The table lists the density and elastic constant C11 of 9 crystals that contain rhodium, as calculated with PBEsol in CP2K. No calculation is involved in the mean atomic mass, which is given by the formula of each crystal.

```
crystal     structure  density (g/cm³)  mean atomic mass (u)  C11 (GPa)
MgRh        CsCl type             6.96                 63.61     167.43
MnRh        CsCl type             9.75                 78.92     301.70
LaRh3B          Pm-3m             9.92                 91.69     320.48
Rh2As    antifluorite            10.09                 93.58     383.62
HfRh3B          Pm-3m            12.11                 99.61     445.52
RhRu3           P-6m2            12.44                101.53     598.91
Rh2Sb    antifluorite             9.91                109.19     246.09
RhSn2        fluorite             8.43                113.44     145.50
RhTe        NiAs type             9.41                115.25     181.39
```

- A higher density is in general accompanied by a higher elastic constant C11.
- One departure is seen for Rh2Sb, whose density of 9.91 g/cm³ is higher than the 9.75 g/cm³ of MnRh, while its elastic constant C11 of 246.09 GPa is lower than the 301.70 GPa of MnRh.
- The highest elastic constant C11 in the table is found for RhRu3 (598.91 GPa), the lowest for RhSn2 (145.50 GPa).